# Calculated densities of states near the Fermi level for crystals that contain gold

This table covers 7 crystals that contain gold. Their densities of states near the Fermi level come from PBE calculations run in Quantum ESPRESSO. All calculations use structures previously relaxed with r2SCAN. The mean atomic mass comes from the chemical formula, not from the calculations.

| crystal | mean atomic mass (u) | DOS within 0.2 eV of the Fermi level (states/eV per atom) |
|---|---|---|
| AuBiTeSe (R3m) | 153 | 0.307 |
| Al3Au (P6_3/mmc) | 69 | 0.447 |
| V3Au (Pm-3n) | 87 | 1.786 |
| NbAu (P4/nmm) | 145 | 0.660 |
| AuSbTeSe (R3m) | 131 | 0.335 |
| Li2AuSb (F-43m) | 83 | 0.083 |
| InCuAu2 (P-6m2) | 143 | 0.289 |

Of all entries, V3Au reaches the highest density of states near the Fermi level (1.786 states/eV per atom) and Li2AuSb the lowest (0.083 states/eV per atom). Across the table, the density of states near the Fermi level says little about the mean atomic mass.